**Computed change in volume per atom, density of states near the Fermi level and distance to the site's neighbours of selected point defects in crystals that contain zirconium**

I calculated the change in volume per atom, density of states near the Fermi level and distance to the site's neighbours for 9 point defects in crystals that contain zirconium with LDA, using Quantum ESPRESSO 7.5, and list the results below.

| crystal | crystal structure | defect | change in volume (%) | DOS within 0.4 eV of the Fermi level (states/eV per atom) | mean distance to neighbours (Å) |
|---|---|---|---|---|---|
| ZrHfCN | R3m | P-doped, cell of 28 atoms | 2.989 | 0.243 | 2.43 |
| ZrTa5C6 | P-3m1 | 16.7% B | 1.367 | 0.305 | 2.25 |
| ZrHfTiN3 | P3m1 | 5.56% F | 1.025 | 0.354 | 2.39 |
| ZrVC2 | P4/mmm | B-doped, cell of 32 atoms | 0.534 | 0.412 | 2.24 |
| ZrN | rock salt | 12.5% Ru | 0.102 | 0.380 | 2.40 |
| Zr2Hf5N7 | Immm | 14.3% O | -0.098 | 0.311 | 2.27 |
| Zr | P6/mmm | 2.78% Ti | -0.681 | 1.052 | 3.05 |
| ZrTiN2 | R-3m | Nb-doped, cell of 28 atoms | -0.871 | 0.383 | 2.22 |
| ZrHfAl | Ima2 | 25% W | -3.996 | 0.774 | 3.14 |

I find the largest value of change in volume per atom for P-doped ZrHfCN, 2.989 %, and the smallest for ZrHfAl with 25% W, -3.996 %. As a rule, a higher density of states near the Fermi level goes with a smaller change in volume per atom here, with some exceptions. B-doped ZrVC2 goes against this. Its density of states near the Fermi level is higher than that of Zr2Hf5N7 with 14.3% O (0.412 states/eV per atom against 0.311 states/eV per atom), yet its change in volume per atom is larger (0.534 % against -0.098 %).